The 15 crystals of the CsCl type in the table are listed with their lattice parameter a, elastic constant C12 and maximum zone-centre phonon frequency without LO shift. These were obtained from calculations with PET-OMat-S in UPET.

```
crystal  a (Å)  C12 (GPa)  max. phonon at Γ, no LO shift (cm⁻¹)
InPt     3.319      122.2                                 117.0
MnRh     3.029       93.8                                 216.6
TiCu     3.076      113.0                                 204.6
WMo      3.173      171.6                                 175.7
InCu     3.279       74.5                                 118.0
TiAu     3.270      127.9                                 135.9
MnZn     3.008       85.1                                 225.1
CaCd     3.851       24.0                                 139.2
NiB      2.513      256.7                                 316.6
TiPt     3.176      188.4                                 147.3
LiHg     3.334       13.4                                 243.6
ZrRh     3.294      182.7                                 158.1
CoCu     2.830      173.9                                 266.0
LiAu     3.124       64.5                                 321.6
MnNi     2.912      149.9                                 243.1
```

The lattice parameter a tends to fall as the maximum zone-centre phonon frequency without LO shift rises. Compare LiHg with WMo: the maximum zone-centre phonon frequency without LO shift is 243.6 cm⁻¹ and 175.7 cm⁻¹, so LiHg has the higher maximum zone-centre phonon frequency without LO shift. The lattice parameter a of LiHg (3.334 Å) is nevertheless larger than that of WMo (3.173 Å). In the table, LiAu has the highest maximum zone-centre phonon frequency without LO shift, at 321.6 cm⁻¹, and InPt has the lowest maximum zone-centre phonon frequency without LO shift, at 117.0 cm⁻¹.